**Crystals that contain zirconium: longitudinal speed of sound and Grüneisen parameter**

The rows hold 12 crystals that contain zirconium. Their longitudinal speed of sound and Grüneisen parameter are calculated values, obtained with PET-OMAD-S in UPET 0.3.1. Mean atomic mass comes from the formula alone, not from the calculations.

\begin{tabular}{lrrrr}
\hline
crystal & structure & mean atomic mass (u) & longitudinal speed of sound (km/s) & Grüneisen parameter at 300 K \\
\hline
ZrZnIr2 & Heusler & 135.3 & 4.6 & 2.027 \\
LuZrRu2 & Heusler & 117.1 & 4.7 & 1.742 \\
ZrRh3 & Cu3Au type & 100.0 & 5.6 & 2.425 \\
ZrTa2C3 & I4/mmm & 81.5 & 6.4 & 1.752 \\
ZrTa2C3 & Immm & 81.5 & 6.4 & 1.734 \\
ZrHf2C3 & Immm & 80.7 & 6.3 & 1.522 \\
ZrNbC2 & P4/mmm & 52.0 & 7.9 & 1.854 \\
ZrSiS & P4/nmm & 50.5 & 6.9 & 1.331 \\
YZrB4 & Pmmm & 37.2 & 8.7 & 1.425 \\
ZrTi2C3 & Immm & 37.2 & 8.8 & 1.310 \\
Zr2VB6 & R-3m & 33.1 & 9.4 & 1.462 \\
ZrV2B6 & R-3m & 28.7 & 9.7 & 1.352 \\
\hline
\end{tabular}

The Grüneisen parameter ranges from 1.310 for ZrTi2C3 to 2.425 for ZrRh3. Sort the rows by Grüneisen parameter, and the mean atomic mass mostly rises along with it. Zr2VB6 breaks the tendency. With 1.462, its Grüneisen parameter is larger than the 1.331 of ZrSiS. Its mean atomic mass of 33.1 u is lower than the 50.5 u of ZrSiS. The crystals that contain boron, 3 of them, have a mean Grüneisen parameter of 1.413. For those that do not, it is 1.744.